For 13 crystals of two elements, the table shows the Fermi velocity and density of states at the Fermi level. These were obtained from PBE calculations in FLEUR MaX-R8.1. The geometry of each crystal was relaxed beforehand, using PBEsol. The mean atomic mass is not a result of the calculations. It follows from the formula.

| crystal | structure | mean Fermi velocity (×10⁵ m/s) | mean atomic mass (u) | DOS at the Fermi level (states/eV per atom) |
|---|---|---|---|---|
| InPt3 | Cu3Au type | 3.954 | 175.0 | 0.803 |
| ZrTa | Cmmm | 4.185 | 136.1 | 1.697 |
| LuSe | rock salt | 8.855 | 127.0 | 0.477 |
| BaGe | Cmcm | 3.517 | 105.0 | 0.335 |
| TaC | zinc blende | 7.022 | 96.5 | 0.352 |
| MnTe | rock salt | 5.225 | 91.3 | 0.754 |
| ScSb | rock salt | 6.859 | 83.4 | 0.172 |
| Co2Ru | CdI2 type | 3.389 | 73.0 | 1.365 |
| MoP | WC type | 6.292 | 63.5 | 0.379 |
| Ti3Zn | Cu3Au type | 1.977 | 52.2 | 0.970 |
| YMg2 | P6/mmm | 4.553 | 45.8 | 0.705 |
| NiSi2 | fluorite | 6.605 | 38.3 | 0.289 |
| NiSi2 | I4/mmm | 6.256 | 38.3 | 0.571 |

At the top of the range in density of states at the Fermi level stands ZrTa, with 1.697 states/eV per atom. At the bottom stands ScSb, with 0.172 states/eV per atom. The table shows an inverse link. A higher density of states at the Fermi level mostly comes with a lower Fermi velocity. MnTe and BaGe go against this tendency. The density of states at the Fermi level of MnTe is higher, 0.754 states/eV per atom against 0.335 states/eV per atom. Yet its Fermi velocity is higher, 5.225 ×10⁵ m/s against 3.517 ×10⁵ m/s. The same holds for LuSe and NiSi2 (fluorite). The density of states at the Fermi level of LuSe is 0.477 states/eV per atom, and that of NiSi2 (fluorite) is 0.289 states/eV per atom. So LuSe has the higher density of states at the Fermi level. But the Fermi velocity of LuSe is higher, with 8.855 ×10⁵ m/s against 6.605 ×10⁵ m/s.